## Crystals of the CsCl type: density, maximum zone-centre phonon frequency without LO shift and lattice parameter a

With CHGNet 0.3.0 in the chgnet package, the density, maximum zone-centre phonon frequency without LO shift and lattice parameter a were calculated for 13 crystals of the CsCl type. The table collects the results. No calculation is needed for the mean atomic mass, which follows from the formula alone.

| crystal | density (g/cm³) | max. phonon at Γ, no LO shift (cm⁻¹) | a (Å) | mean atomic mass (u) |
|---|---|---|---|---|
| TaRu | 14.58 | 40 | 3.178 | 141.0 |
| LuAu | 14.00 | 46 | 3.533 | 186.0 |
| FeRh | 9.69 | 105 | 3.007 | 79.4 |
| LaHg | 9.33 | 65 | 3.923 | 169.8 |
| ZrRu | 9.06 | 44 | 3.279 | 96.1 |
| GdZn | 7.81 | 94 | 3.618 | 111.3 |
| ScRu | 7.32 | 96 | 3.211 | 73.0 |
| TiNi | 6.52 | 116 | 3.005 | 53.3 |
| LaZn | 6.40 | 100 | 3.757 | 102.1 |
| BeNi | 6.38 | 262 | 2.602 | 33.9 |
| RbAu | 6.30 | 51 | 4.207 | 141.2 |
| MgAg | 5.90 | 163 | 3.339 | 66.1 |
| YZn | 5.55 | 100 | 3.587 | 77.1 |

Across the table, a higher mean atomic mass is mostly found in crystals whose lattice parameter a is larger. Not every pair follows this. YZn has a larger lattice parameter a than TaRu, 3.587 Å against 3.178 Å, yet its mean atomic mass is lower: 77.1 u against 141.0 u. At the top end of the lattice parameter a range stands RbAu with 4.207 Å. The bottom end is BeNi with 2.602 Å.